Computed maximum atomic spin moment and band gap of crystals of space group P4/nmm that contain bismuth

The calculations covered 6 crystals of space group P4/nmm that contain bismuth. They were done in GPAW with PBE. The table records the maximum atomic spin moment and band gap for each.

```json
[
  {"crystal": "FeBiAsS", "max. spin moment of an atom (μB)": 2.00, "band gap (eV)": 0.0},
  {"crystal": "CaMnBi2", "max. spin moment of an atom (μB)": 3.58, "band gap (eV)": 0.0},
  {"crystal": "NaMnBi", "max. spin moment of an atom (μB)": 3.71, "band gap (eV)": 0.4},
  {"crystal": "KMnBi", "max. spin moment of an atom (μB)": 3.84, "band gap (eV)": 0.6},
  {"crystal": "RbMnBi", "max. spin moment of an atom (μB)": 3.88, "band gap (eV)": 0.4},
  {"crystal": "CsMnBi", "max. spin moment of an atom (μB)": 3.89, "band gap (eV)": 0.5}
]
```

Maximum atomic spin moment and band gap tended to rise together. A larger maximum atomic spin moment usually came with a larger band gap. The tendency failed for RbMnBi and KMnBi. RbMnBi had a larger maximum atomic spin moment (3.88 μB against 3.84 μB). But its band gap of 0.4 eV was smaller than the 0.6 eV of KMnBi. Down one group, the band gap showed no steady trend: NaMnBi 0.4 eV, KMnBi 0.6 eV, RbMnBi 0.4 eV, CsMnBi 0.5 eV.